The band gaps shown below were not measured but calculated, with LDA in FLEUR, for 9 crystals of space group P4mm. The geometry of each crystal was taken from a previous relaxation, which used r2SCAN as its method. We should keep in mind that the mean atomic mass is fixed by the formula and is therefore not a calculated result.

```
crystal     band gap (eV)  mean atomic mass (u)
CoPdPtSi3             0.0                 74.11
TiAlRhRu              0.0                 69.71
TiNb2CoCu6            0.0                 67.39
CsNbO3                1.6                 54.76
RbNbO3                1.6                 45.27
ScGa2InN4             0.6                 44.41
KNbO3                 1.5                 36.00
NaNbO3                1.7                 32.78
LiNbO3                1.9                 29.57
```

RbNbO3 and ScGa2InN4 are close in mean atomic mass, at 45.27 u and 44.41 u, but they differ clearly in band gap, which is 1.6 eV for RbNbO3 and 0.6 eV for ScGa2InN4. In most cases, the crystal with the higher mean atomic mass of a pair is also the one whose band gap is smaller, so one property tends to fall as the other rises. Not every pair follows the trend, however. CsNbO3 has a higher mean atomic mass than ScGa2InN4, with 54.76 u compared with 44.41 u, but its band gap of 1.6 eV is larger than the 0.6 eV of ScGa2InN4. It can also help to split the table into groups. The 5 crystals that contain oxygen have a mean band gap of 1.7 eV, while the rest have a mean of 0.1 eV.